Drude plasma energy, basal-plane product of resistivity and mean free path and bulk modulus for a set of crystals of space group R-3m: calculated values

Listed below are 8 crystals of space group R-3m together with their Drude plasma energy, basal-plane product of resistivity and mean free path and bulk modulus. Each value is the result of a PBEsol calculation performed in the unnamed code.

| crystal | Drude plasma energy (eV) | basal-plane product of resistivity and mean free path (×10⁻¹⁶ Ω m²) | bulk modulus (GPa) |
|---|---|---|---|
| Mg2InN | 5.0 | 13.70 | 65 |
| In2AsP | 6.7 | 9.87 | 78 |
| Ga2AsP | 7.9 | 8.20 | 90 |
| Sc2AsS | 5.0 | 14.46 | 99 |
| ZrNiSi4 | 3.1 | 36.56 | 141 |
| Mg2Ni3B | 4.0 | 20.08 | 153 |
| V2AlC | 3.8 | 10.85 | 175 |
| Hf2CO | 6.0 | 9.48 | 225 |

Crystals with a larger basal-plane product of resistivity and mean free path tend to have a lower Drude plasma energy, although the relation is not strict. Not every pair follows the trend, however. Sc2AsS has a larger basal-plane product of resistivity and mean free path than V2AlC, with 14.46 ×10⁻¹⁶ Ω m² compared with 10.85 ×10⁻¹⁶ Ω m², but its Drude plasma energy of 5.0 eV is higher than the 3.8 eV of V2AlC. The largest basal-plane product of resistivity and mean free path in the table belongs to ZrNiSi4 (36.56 ×10⁻¹⁶ Ω m²), the smallest to Ga2AsP (8.20 ×10⁻¹⁶ Ω m²).